**The minimum direct gap, Debye temperature, shear modulus and longitudinal speed of sound of crystals that contain selenium**

For 10 crystals that contain selenium I calculated the minimum direct gap, Debye temperature, shear modulus and longitudinal speed of sound with r2SCAN, running the calculations in VASP. The results are in the table that follows.

```json
[
  {"crystal": "Be2TeSe", "structure": "I-42d", "minimum direct gap (eV)": 2.62, "elastic Debye temperature (K)": 391, "shear modulus (GPa)": 49, "longitudinal speed of sound (km/s)": 5.337},
  {"crystal": "Ca2SeS", "structure": "P4/mmm", "minimum direct gap (eV)": 2.65, "elastic Debye temperature (K)": 388, "shear modulus (GPa)": 38, "longitudinal speed of sound (km/s)": 5.716},
  {"crystal": "GaCuSe2", "structure": "I-42d", "minimum direct gap (eV)": 0.56, "elastic Debye temperature (K)": 288, "shear modulus (GPa)": 32, "longitudinal speed of sound (km/s)": 4.529},
  {"crystal": "CdPb2Se3", "structure": "P-3m1", "minimum direct gap (eV)": 0.89, "elastic Debye temperature (K)": 191, "shear modulus (GPa)": 23, "longitudinal speed of sound (km/s)": 3.363},
  {"crystal": "Ge3TeSeS", "structure": "P3m1", "minimum direct gap (eV)": 0.78, "elastic Debye temperature (K)": 237, "shear modulus (GPa)": 22, "longitudinal speed of sound (km/s)": 3.501},
  {"crystal": "Ga2TeSeS", "structure": "Cc", "minimum direct gap (eV)": 2.34, "elastic Debye temperature (K)": 234, "shear modulus (GPa)": 21, "longitudinal speed of sound (km/s)": 3.553},
  {"crystal": "Mg4Se3S", "structure": "P-43m", "minimum direct gap (eV)": 3.41, "elastic Debye temperature (K)": 284, "shear modulus (GPa)": 19, "longitudinal speed of sound (km/s)": 5.082},
  {"crystal": "MgSe", "structure": "zinc blende", "minimum direct gap (eV)": 3.34, "elastic Debye temperature (K)": 264, "shear modulus (GPa)": 18, "longitudinal speed of sound (km/s)": 4.770},
  {"crystal": "Mg3Hg2Se5", "structure": "I-4m2", "minimum direct gap (eV)": 0.97, "elastic Debye temperature (K)": 194, "shear modulus (GPa)": 16, "longitudinal speed of sound (km/s)": 3.692},
  {"crystal": "HgSe", "structure": "P3_121", "minimum direct gap (eV)": 1.29, "elastic Debye temperature (K)": 123, "shear modulus (GPa)": 11, "longitudinal speed of sound (km/s)": 1.910}
]
```

A higher Debye temperature usually goes with a higher longitudinal speed of sound here. Ge3TeSeS and Mg3Hg2Se5 go against this: with 237 K against 194 K, Ge3TeSeS has the higher Debye temperature, while its longitudinal speed of sound (3.501 km/s) is lower than that of Mg3Hg2Se5 (3.692 km/s). The longitudinal speed of sound ranges from 1.910 km/s for HgSe to 5.716 km/s for Ca2SeS.